Crystals of four elements and their calculated minimum direct gap and effective hole mass

The following table gives calculated values of minimum direct gap and effective hole mass for 17 crystals of four elements. The calculations were carried out in GPAW at the SCAN level. The geometries entering the calculations had been obtained earlier by relaxation with PBEsol. No calculation was needed for the mean atomic mass, which is obtained directly from the chemical formula.

```json
[
  {"crystal": "Al2GaAs2P", "structure": "P3m1", "minimum direct gap (eV)": 1.779, "hole mass (mₑ)": 0.22, "mean atomic mass (u)": 50.75},
  {"crystal": "ZrHfGe2O8", "structure": "I-4m2", "minimum direct gap (eV)": 4.953, "hole mass (mₑ)": 2.35, "mean atomic mass (u)": 45.25},
  {"crystal": "Sc2InBiO6", "structure": "Cm", "minimum direct gap (eV)": 3.011, "hole mass (mₑ)": 1.74, "mean atomic mass (u)": 50.97},
  {"crystal": "Mg4TeSeS2", "structure": "P3m1", "minimum direct gap (eV)": 1.926, "hole mass (mₑ)": 0.50, "mean atomic mass (u)": 45.99},
  {"crystal": "HfTiPb2O6", "structure": "P4mm", "minimum direct gap (eV)": 2.356, "hole mass (mₑ)": 0.52, "mean atomic mass (u)": 73.68},
  {"crystal": "Al4Ga2As5P", "structure": "P3m1", "minimum direct gap (eV)": 1.386, "hole mass (mₑ)": 0.24, "mean atomic mass (u)": 54.41},
  {"crystal": "CsPbBrCl2", "structure": "P4/mmm", "minimum direct gap (eV)": 1.874, "hole mass (mₑ)": 0.18, "mean atomic mass (u)": 98.18},
  {"crystal": "ZrTiGe2O6", "structure": "P4mm", "minimum direct gap (eV)": 2.979, "hole mass (mₑ)": 0.66, "mean atomic mass (u)": 38.03},
  {"crystal": "BeCdSeS", "structure": "P3m1", "minimum direct gap (eV)": 1.501, "hole mass (mₑ)": 0.44, "mean atomic mass (u)": 58.11},
  {"crystal": "AlGaSbAs", "structure": "R3m", "minimum direct gap (eV)": 0.734, "hole mass (mₑ)": 0.12, "mean atomic mass (u)": 73.35},
  {"crystal": "ZnCdHgTe3", "structure": "P3m1", "minimum direct gap (eV)": 0.347, "hole mass (mₑ)": 0.08, "mean atomic mass (u)": 126.86},
  {"crystal": "Al2CuAgSe4", "structure": "I-4", "minimum direct gap (eV)": 1.407, "hole mass (mₑ)": 0.48, "mean atomic mass (u)": 67.66},
  {"crystal": "Cs2YAgCl6", "structure": "P4/mmm", "minimum direct gap (eV)": 2.713, "hole mass (mₑ)": 0.57, "mean atomic mass (u)": 67.53},
  {"crystal": "Zn4TeSeS2", "structure": "P3m1", "minimum direct gap (eV)": 0.687, "hole mass (mₑ)": 0.30, "mean atomic mass (u)": 66.53},
  {"crystal": "NaLiTa2O6", "structure": "R3", "minimum direct gap (eV)": 3.822, "hole mass (mₑ)": 2.35, "mean atomic mass (u)": 48.78},
  {"crystal": "ZnCdHgSe3", "structure": "P3m1", "minimum direct gap (eV)": 0.343, "hole mass (mₑ)": 0.11, "mean atomic mass (u)": 102.55},
  {"crystal": "Al2GaBN4", "structure": "P3m1", "minimum direct gap (eV)": 3.986, "hole mass (mₑ)": 0.65, "mean atomic mass (u)": 23.82}
]
```

- Crystals with a larger effective hole mass tend to have a larger minimum direct gap as well, although the trend is not strict.
- An exception to the trend appears when Al2CuAgSe4 is compared with CsPbBrCl2. The effective hole mass of Al2CuAgSe4, 0.48 mₑ, is larger than that of CsPbBrCl2, 0.18 mₑ, and still its minimum direct gap is smaller, 1.407 eV against 1.874 eV.
- In the results for Sc2InBiO6 and Al2GaBN4, the expected ordering is broken once more, as the minimum direct gap of Sc2InBiO6, 3.011 eV, is smaller than the 3.986 eV of Al2GaBN4, even though Sc2InBiO6 has the larger effective hole mass, with 1.74 mₑ compared with 0.65 mₑ.
- For the 5 crystals that contain oxygen, the mean effective hole mass is 1.52 mₑ, and for all other crystals in the table it is 0.32 mₑ.